The table lists 15 crystals of space group I-4m2. For each one it gives the elastic constant C13, Young's modulus, band gap and transverse speed of sound. All values were calculated with PBEsol in Quantum ESPRESSO 7.5.

```
crystal     C13 (GPa)  Young's modulus (GPa)  band gap (eV)  transverse speed of sound (km/s)
AlB2As3         66.35                    184           0.46                              4.06
Si5Sn           55.54                    126           0.18                              3.95
CdHg4Te5        36.68                     37           0.00                              1.36
PdPtGe         163.18                    125           0.00                              1.88
HfBN2Cl         99.69                     90           2.94                              2.26
ZnHg2Te3        38.53                     43           0.00                              1.49
LaNbGe2O8      120.61                    167           2.53                              3.35
Mg3Te2Se        34.52                     34           2.08                              1.85
GeSnO4         124.60                    167           1.29                              3.29
Ga3SbAs2        43.60                     92           0.00                              2.62
Hg3Se2S         48.20                     40           0.00                              1.36
WSi2C3         173.91                    232           0.00                              3.58
Ga2InSb3        36.60                     66           0.00                              2.15
Sc2InN3        126.96                    123           1.88                              3.11
Ga2InSbAs2      43.46                     81           0.00                              2.41
```

There is a clear trend. A higher elastic constant C13 tends to come with a higher Young's modulus. A few crystals may break it. The tendency does not hold for PdPtGe and AlB2As3. With 163.18 GPa against 66.35 GPa, PdPtGe has the higher elastic constant C13, but with 125 GPa against 184 GPa, its Young's modulus is lower. 3 crystals in the table contain germanium. Their mean elastic constant C13 is 136.13 GPa. For the rest, it is 67.00 GPa.